Maximum shift of a host atom and outward shift of the neighbours of point defects in crystals that contain tantalum

The following table gathers 9 point defects in crystals that contain tantalum. For each of them, the maximum shift of a host atom and outward shift of the neighbours were obtained by calculation with SevenNet-l3i5+D3(BJ) in SevenNet 0.13.0.

```json
[
  {"crystal": "Li3TaO4", "crystal structure": "Pmn2_1", "defect": "Li-on-Ta antisite, cell of 32 atoms", "max. shift of a host atom (Å)": 0.879, "mean outward shift of neighbours (Å)": -0.23},
  {"crystal": "Ta3NbO10", "crystal structure": "Pm", "defect": "O vacancy (site 8 of 10), cell of 27 atoms", "max. shift of a host atom (Å)": 0.837, "mean outward shift of neighbours (Å)": 0.59},
  {"crystal": "Lu2TaNbO8", "crystal structure": "P2", "defect": "Lu vacancy (site 2 of 2), cell of 23 atoms", "max. shift of a host atom (Å)": 0.456, "mean outward shift of neighbours (Å)": 0.18},
  {"crystal": "Ba2TaAlO6", "crystal structure": "P4/mmm", "defect": "O vacancy (next to 1 Al and 1 Ta), cell of 39 atoms", "max. shift of a host atom (Å)": 0.235, "mean outward shift of neighbours (Å)": 0.21},
  {"crystal": "Ta8Ag2O21", "crystal structure": "C2/m", "defect": "O vacancy (site 6 of 8), cell of 30 atoms", "max. shift of a host atom (Å)": 0.234, "mean outward shift of neighbours (Å)": 0.23},
  {"crystal": "Mg4Ta2Se9", "crystal structure": "P-3c1", "defect": "Mg vacancy (site 1 of 2), cell of 29 atoms", "max. shift of a host atom (Å)": 0.194, "mean outward shift of neighbours (Å)": -0.11},
  {"crystal": "Ta3NbN4", "crystal structure": "Cmm2", "defect": "Nb vacancy, cell of 31 atoms", "max. shift of a host atom (Å)": 0.092, "mean outward shift of neighbours (Å)": 0.06},
  {"crystal": "K2TaNbO6", "crystal structure": "P4/mmm", "defect": "K vacancy, cell of 29 atoms", "max. shift of a host atom (Å)": 0.091, "mean outward shift of neighbours (Å)": 0.02},
  {"crystal": "TaNb2N3", "crystal structure": "R32", "defect": "Ta-on-Nb antisite, −1% biaxial strain in the (0001) plane, cell of 24 atoms", "max. shift of a host atom (Å)": 0.020, "mean outward shift of neighbours (Å)": -0.02}
]
```

The maximum shift of a host atom spans a range from 0.020 Å for the Ta-on-Nb antisite in TaNb2N3 up to 0.879 Å for the Li-on-Ta antisite in Li3TaO4. For the crystals at hand, the outward shift of the neighbours does not follow the maximum shift of a host atom in any recognisable way. If we separate the 6 crystals that contain oxygen from the rest, the mean maximum shift of a host atom is 0.455 Å in the first group and 0.102 Å in the second.